### Calculated longitudinal speed of sound, mean nearest-neighbour distance, elastic constant C12 and elastic constant C11 for crystals that contain gallium

Here you find 10 crystals that contain gallium, each with its longitudinal speed of sound, mean nearest-neighbour distance, elastic constant C12 and elastic constant C11. These numbers come from SevenNet-0 calculations run in SevenNet 0.13.0.

```
crystal	longitudinal speed of sound (km/s)	mean nearest-neighbour distance (Å)	C12 (GPa)	C11 (GPa)
LiGa2Co (Heusler)	4.40	2.55	102	112.0
LaYGa2O6 (P-3m1)	6.23	2.02	118	191.8
Ga5AsP4 (I-4m2)	5.04	2.39	43	109.5
Al3GaIn2P5N (P31m)	5.68	2.25	64	121.9
GaIn3As4 (P-43m)	3.71	2.58	35	67.3
Ba2LiGaO4 (P4/mmm)	4.77	2.13	54	127.1
GaMo4P2C (P-3m1)	6.32	2.35	204	286.2
Ga2Ni2Sn (P4/mbm)	4.22	2.59	103	143.0
GaInBi2O6 (R3)	4.15	2.12	112	184.6
Al2Ga4AsN5 (P3m1)	5.74	2.00	101	224.2
```

The highest elastic constant C11 in the table belongs to GaMo4P2C, with 286.2 GPa, and the lowest to GaIn3As4, with 67.3 GPa. In most cases, the crystal with the higher elastic constant C12 also has the higher elastic constant C11.

An exception: LiGa2Co has an elastic constant C12 of 102 GPa and Ba2LiGaO4 one of 54 GPa, so the elastic constant C12 of LiGa2Co is higher. Even so, the elastic constant C11 of LiGa2Co (112.0 GPa) is lower than that of Ba2LiGaO4 (127.1 GPa). A similar elastic constant C12 does not guarantee a similar elastic constant C11. LiGa2Co and Al2Ga4AsN5 have 102 GPa and 101 GPa, but 112.0 GPa and 224.2 GPa.